## Crystals of space group R3m: density and mean nearest-neighbour distance

The density and mean nearest-neighbour distance given here for 8 crystals of space group R3m are calculated values, obtained with vdW-DF-C09 in SIESTA 5.4.2.

```
crystal       density (g/cm³)  mean nearest-neighbour distance (Å)
InSb3Te6                  6.5                               3.0338
SbAsTe2Se                 6.2                               2.9191
InTe                      5.7                               2.8285
ZnCdSe2                   5.4                               2.5193
CoNi2Ru2Si10              5.2                               2.3441
AlGaIn2As4                5.0                               2.5206
ScBN2                     3.5                               1.7071
Al2PN                     2.7                               2.0432
```

The density ranges from 2.7 g/cm³ for Al2PN to 6.5 g/cm³ for InSb3Te6. A general tendency is observed for the density and the mean nearest-neighbour distance to rise together. An exception is formed by ZnCdSe2 and AlGaIn2As4: ZnCdSe2 has the higher density (5.4 g/cm³ against 5.0 g/cm³), yet its mean nearest-neighbour distance is smaller (2.5193 Å against 2.5206 Å).